Here are 9 crystals of space group Amm2 with their band gap and effective electron mass. These values come from LDA calculations run in SIESTA. The crystal structures were relaxed beforehand with PBEsol, not with the method used for these values. The mean atomic mass is listed for reference. It is fixed by the composition, not computed. As a rule, band gaps from LDA come out smaller than those found by measurement.

```
crystal       band gap (eV)  mean atomic mass (u)  electron mass (mₑ)
TaPb2PO6               0.51                    72                 0.4
ZrHf3O8                4.25                    63                 0.8
Ba2HfTiO6              2.67                    60                 2.1
Hf3SiO8                3.42                    58                 0.8
Sr2ZrHfO6              3.43                    54                 0.6
Li2Ga4CuAgS8           1.24                    45                 0.2
SrTiO3                 1.81                    37                 0.6
Si3SnC4                0.81                    31                 0.3
CaCdS2O8               3.33                    29                 0.5
```

Band gap and effective electron mass broadly move in the same direction in this set: a larger band gap tends to come with a larger effective electron mass. For Sr2ZrHfO6 and Ba2HfTiO6, the band gap is 3.43 eV and 2.67 eV, and the effective electron mass is 0.6 mₑ and 2.1 mₑ. Here the crystal with the larger band gap has the smaller effective electron mass, against the tendency. A further case is Li2Ga4CuAgS8 against TaPb2PO6. With 1.24 eV against 0.51 eV, Li2Ga4CuAgS8 has the larger band gap, but its effective electron mass is smaller: 0.2 mₑ against 0.4 mₑ. If you take the 4 entries that contain hafnium, their band gap averages 3.44 eV. For the others the average is 1.54 eV.